# Maximum zone-centre phonon frequency without LO shift, minimum optical phonon frequency and elastic constant C12 of crystals that contain nitrogen

For 10 crystals that contain nitrogen we computed the maximum zone-centre phonon frequency without LO shift, minimum optical phonon frequency and elastic constant C12 with r2SCAN in the unnamed plane-wave code, and the results are collected in the table.

| crystal | structure | max. phonon at Γ, no LO shift (cm⁻¹) | min. optical phonon at Γ (cm⁻¹) | C12 (GPa) |
|---|---|---|---|---|
| SnN3 | R-3m | 1019 | 113.2 | 106 |
| Ge3N4 | Fd-3m | 853 | 155.2 | 169 |
| Hf3Sn3N8 | P-6 | 805 | 53.4 | 123 |
| Ta2WN3 | P-6 | 665 | 138.3 | 265 |
| ZrHf2C2N | P3m1 | 656 | 110.4 | 121 |
| InAlN2 | P4/mmm | 655 | −146.0 | 59 |
| Zr2HfNbN4 | P-6m2 | 653 | 102.2 | 153 |
| Ti4CN3 | P4/mmm | 633 | 206.0 | 180 |
| HfMoN | P3m1 | 556 | 128.8 | 111 |
| NbN | WC type | 534 | 519.3 | 218 |

Sorted from the highest elastic constant C12 to the lowest elastic constant C12, the list starts with Ta2WN3 at 265 GPa and ends with InAlN2 at 59 GPa. A higher minimum optical phonon frequency is usually found in the crystals with a higher elastic constant C12, although not in every case. Compare Hf3Sn3N8 with SnN3. Although Hf3Sn3N8 has a higher elastic constant C12 (123 GPa versus 106 GPa), its minimum optical phonon frequency is lower (53.4 cm⁻¹ versus 113.2 cm⁻¹).

The table lists negative numbers for imaginary phonon frequencies, following the usual convention. A structure with such a frequency is not stable in this form.